## Calculated band gaps of crystals that contain magnesium

Consider the following 16 crystals that contain magnesium. Their band gaps were calculated using SIESTA at the WC level, and the results are given in the table. Before these calculations were made, each structure was relaxed using r2SCAN. The mean atomic mass column is obtained from the formula alone, not from the computed results.

```
crystal,structure,mean atomic mass (u),band gap (eV)
MgTiO3,R-3,24.03,3.6
MgTiO3,P4mm,24.03,2.9
MgTi2O5,Cmcm,25.00,2.8
Mg2VInO6,Cc,31.04,2.2
MgZnO2,I4_1/amd,30.42,2.0
LaMgPO,R-3m,52.55,1.9
SrMg2P2,P-3m1,39.64,1.4
SrMg2Sb2,P-3m1,75.95,1.1
Mg2Cd2Te3S,Pmm2,86.04,1.1
Mg2Cd6Se5S3,Cm,75.88,1.0
Mg3As2,Pn-3m,44.55,0.6
MgHgTe2,R3m,120.02,0.5
Mg3ZnTe4,Cmmm,81.09,0.4
MgNi2Te3,P6_322,87.42,0.0
Mg2Co3Cu3C2,P-4m2,44.01,0.0
MgZnSn2As4,Ama2,78.35,0.0
```

Splitting the table, the mean band gap is 3.1 eV for the 3 crystals that contain titanium and 0.9 eV for the remaining ones. As a general tendency, where the band gap is larger, the mean atomic mass is lower. This does not hold for every pair. Although the band gap of Mg2Cd2Te3S (1.1 eV) is larger than that of Mg2Co3Cu3C2 (0.0 eV), the mean atomic mass of Mg2Cd2Te3S is higher: 86.04 u against 44.01 u.

It is usual for band gaps from WC to fall below the measured values.